The following data cover 13 films that contain zinc. For each crystal they give the surface energy and band gap, calculated with PBE in GPAW 26.7.0.

```
crystal           crystal structure    film  surface energy (J/m²)  band gap (eV)
ZnHgTeS(11-20)                  R3m   4.3 Å                   0.14            1.7
Zn4TeSe2S(11-20)               P3m1   8.2 Å                   0.20            1.9
MgZnF4(010)                    Cmmm  13.5 Å                   0.50            3.9
ZnCo(10-10)                  P6/mmm   7.1 Å                   1.30            0.0
Zn2CrTe3(010)                  Imm2   6.6 Å                   0.26            0.0
Mn2ZnAl(110)                 P4/mmm   3.9 Å                   1.73            0.0
CaZn3Se4(010)                  Amm2   5.1 Å                   0.97            0.0
Zn3Be3Se2S4(010)                 Cm   5.6 Å                   0.45            2.3
ZnCu4(110)                     I4/m  12.3 Å                   1.55            0.0
ZnSnN2(11-20)                 P-6m2   7.4 Å                   0.86            0.0
CaZn2As2(11-20)               P-3m1   6.3 Å                   0.64            0.6
ZnCdSeS(11-20)                  R3m   8.2 Å                   0.21            1.7
Ca2ZnPt(010)                   Amm2   4.2 Å                   0.61            0.0
```

Crystals with a higher surface energy tend to have a smaller band gap. CaZn2As2(11-20) runs against this tendency when compared with Zn2CrTe3(010). Its surface energy is higher, with 0.64 J/m² as opposed to 0.26 J/m². Its band gap, however, is larger, with 0.6 eV as opposed to 0.0 eV.